For 11 crystals of three elements, we calculated the volume per atom and density with PBE in VASP, and the results are collected below.

```
crystal   structure  volume per atom (Å³)  density (g/cm³)
TbW2Si3        Cmmm                 17.08              9.9
BiAs2O2      I4/mmm                 19.67              6.6
MgRuO        P4/mmm                 12.81              6.1
Al3BiO        Pm-3m                 18.16              5.6
In2BAs3       P-6m2                 23.26              5.5
Cd3Te2Se     P6_3mc                 34.10              5.4
Al2BAs3        R-3m                 17.60              4.6
PrYSe3          R3m                 35.35              4.4
Al3SiSe4         Cm                 20.49              4.3
ZnBe3Se        P3m1                 14.55              3.9
Mg3TiB4       Im-3m                 11.47              3.0
```

Set against each other, the density and the volume per atom of these crystals show no clear connection. Mean atomic mass divided by volume per atom gives the density. Using u and Å³, a factor of 1.6605 turns this into g/cm³. Taking only the 4 crystals that contain selenium, the mean volume per atom is 26.12 Å³. For the others it is 17.15 Å³. The density of In2BAs3 and of Cd3Te2Se is nearly identical, at 5.5 g/cm³ and 5.4 g/cm³, yet the volume per atom is 23.26 Å³ for In2BAs3 and 34.10 Å³ for Cd3Te2Se.